# Calculated density, density of states near the Fermi level and mean nearest-neighbour distance for crystals of space group P3m1

The following data cover 9 crystals of space group P3m1. For each, the table gives the density, density of states near the Fermi level and mean nearest-neighbour distance, calculated with PBEsol in the unnamed plane-wave code.

| crystal | density (g/cm³) | DOS within 0.2 eV of the Fermi level (states/eV per atom) | mean nearest-neighbour distance (Å) |
|---|---|---|---|
| CuRu | 10.81 | 1.1 | 2.58 |
| AgHgI2 | 6.17 | 0.9 | 2.85 |
| TaVSi | 9.32 | 0.6 | 2.50 |
| TiNb2WC4 | 7.83 | 0.6 | 2.08 |
| ZrHf2MoN4 | 10.93 | 0.4 | 2.24 |
| TaMoAsC | 11.33 | 0.4 | 2.31 |
| TiTaWC3 | 12.00 | 0.3 | 2.17 |
| InBP2 | 4.40 | 0.1 | 2.12 |
| In3PN2 | 6.06 | 0.1 | 2.22 |

The highest density in the table belongs to TiTaWC3 (12.00 g/cm³). The lowest density belongs to InBP2 (4.40 g/cm³). In this table the density of states near the Fermi level and the density show no clear relation to each other.